The values in the table come from PBEsol calculations in VASP and give the effective electron mass, mean nearest-neighbour distance and band gap of 16 crystals that contain oxygen. The column for mean atomic mass comes from the formula alone and not from the calculations.

| crystal | structure | mean atomic mass (u) | electron mass (mₑ) | mean nearest-neighbour distance (Å) | band gap (eV) |
|---|---|---|---|---|---|
| MgVSbO6 | Cm | 32.56 | 2.748 | 1.8454 | 1.839 |
| Ba6TiSiO10 | I-42m | 58.88 | 1.677 | 2.1569 | 2.897 |
| MgZr2O5 | Cmcm | 35.84 | 1.473 | 2.0240 | 4.328 |
| Al3InO4 | Amm2 | 32.47 | 0.987 | 1.9373 | 2.147 |
| K2CaC2O6 | R-3m | 21.66 | 0.919 | 1.6646 | 4.400 |
| TiPbBi2O6 | R3 | 76.90 | 0.918 | 2.0935 | 2.020 |
| Zr2HfO6 | I4/mmm | 50.77 | 0.806 | 2.1843 | 3.380 |
| LaYGa2O6 | I-42m | 46.33 | 0.774 | 2.0430 | 3.628 |
| CaTi2PbO6 | Amm2 | 43.90 | 0.758 | 1.9791 | 2.324 |
| Li4SiO4 | Cmcm | 13.32 | 0.611 | 1.7765 | 5.333 |
| CaLi2Nb2O7 | Cmcm | 29.31 | 0.512 | 1.9747 | 2.000 |
| LaY2AlO6 | Cmc2_1 | 43.97 | 0.484 | 2.0001 | 4.367 |
| LiSbO3 | R-3 | 35.34 | 0.427 | 2.0042 | 2.948 |
| Hf3Si2Ge2SnO16 | Pmm2 | 46.32 | 0.397 | 1.8670 | 1.743 |
| LuY2ScO6 | I-42m | 49.37 | 0.391 | 2.1867 | 1.671 |
| GaInCdO4 | R3m | 51.56 | 0.148 | 2.0398 | 0.645 |

In most cases, a crystal with a higher mean atomic mass also has a larger mean nearest-neighbour distance. Compared with LiSbO3, Hf3Si2Ge2SnO16 has a higher mean atomic mass, 46.32 u against 35.34 u, but a mean nearest-neighbour distance that is smaller, 1.8670 Å against 2.0042 Å. The same happens for TiPbBi2O6 and LuY2ScO6. Here TiPbBi2O6 has the higher mean atomic mass of the two, 76.90 u against 49.37 u for LuY2ScO6, and yet its mean nearest-neighbour distance is smaller, at 2.0935 Å compared with 2.1867 Å. The mean nearest-neighbour distance is largest for LuY2ScO6, at 2.1867 Å, and smallest for K2CaC2O6, at 1.6646 Å.